Results for crystals of space group Pn-3m: lattice parameter a and formation energy

This table holds calculated values of lattice parameter a and formation energy for 8 crystals of space group Pn-3m. The calculations used PBE+D3 and were run in CP2K 2026.2. Mean atomic masses are taken from the formulas and do not depend on the calculations.

\begin{tabular}{lrrr}
\hline
crystal & a (Å) & formation energy (eV/atom) & mean atomic mass (u) \\
\hline
Mg3P2 & 6.01 & -0.3850 & 27 \\
Mg3As2 & 6.19 & -0.3664 & 45 \\
Zn3P2 & 5.65 & -0.0031 & 52 \\
Zn3As2 & 5.88 & 0.0662 & 69 \\
Cd3As2 & 6.40 & 0.1107 & 97 \\
Cd3P2 & 6.21 & 0.1779 & 80 \\
Hg3As2 & 6.51 & 0.3854 & 150 \\
Hg3P2 & 6.29 & 0.5109 & 133 \\
\hline
\end{tabular}

The mean atomic mass and the formation energy tend to move together. Where the mean atomic mass is higher, the formation energy is mostly higher too. An exception appears between Cd3As2 (mean atomic mass 97 u, formation energy 0.1107 eV/atom) and Cd3P2 (mean atomic mass 80 u, formation energy 0.1779 eV/atom). The mean atomic mass is higher for Cd3As2, but its formation energy is lower.

The series Zn3P2 -0.0031 eV/atom, Cd3P2 0.1779 eV/atom, Hg3P2 0.5109 eV/atom replaces one element by the next heavier one in its group. The formation energy grows each time. At the top of the formation energy range stands Hg3P2 with 0.5109 eV/atom. At the bottom stands Mg3P2 with -0.3850 eV/atom.